**Calculated band gap and ionisation energy of films that contain selenium**

For 14 films that contain selenium, I ran PBE calculations in GPAW 26.7.0 and collected the band gap and ionisation energy in the table below. All geometries come from an earlier relaxation with PBEsol.

```
crystal	crystal structure	film	band gap (eV)	ionisation energy (eV)
ZrSe2(100)	Pca2_1	13.3 Å	0.81	4.1
PtTeSe(11-20)	P3m1	3.9 Å	0.33	4.2
Ge3Sn2Te3Se2(010)	Cm	4.2 Å	0.61	4.3
GeSe(11-20)	R3m	3.9 Å	1.04	4.9
Te8Se(100)	C2	3.7 Å	1.04	5.0
Cd2HgTe2Se(11-20)	P3m1	6.7 Å	1.26	5.2
PdSeS(010)	P2_1/c	5.7 Å	0.54	5.2
NaBiSe2(11-20)	R3m	4.9 Å	1.45	5.4
ZnSe(110)	zinc blende	17.9 Å	1.69	5.6
CdSe(10-10)	wurtzite	7.4 Å	1.36	5.7
Zn2SeS(11-20)	R3m	7.8 Å	2.28	5.9
Zn5SeS4(010)	Cm	5.7 Å	2.34	5.9
Zn2Cd2SeS3(11-20)	–	8 Å, Se at the surface	2.16	6.0
MgCdSe2(110)	I-42d	12.7 Å	1.93	6.0
```

There is a tendency for the band gap to be larger where the ionisation energy is higher. The trend breaks for PdSeS(010) and GeSe(11-20). Although PdSeS(010) has the higher ionisation energy of the two (5.2 eV and 4.9 eV), its band gap is smaller, at 0.54 eV against 1.04 eV. The comparison of Zn2Cd2SeS3(11-20) with Zn5SeS4(010) likewise goes against the trend. The ionisation energy of Zn2Cd2SeS3(11-20) is higher (6.0 eV vs. 5.9 eV), yet the band gap of Zn2Cd2SeS3(11-20) is smaller (2.16 eV vs. 2.34 eV).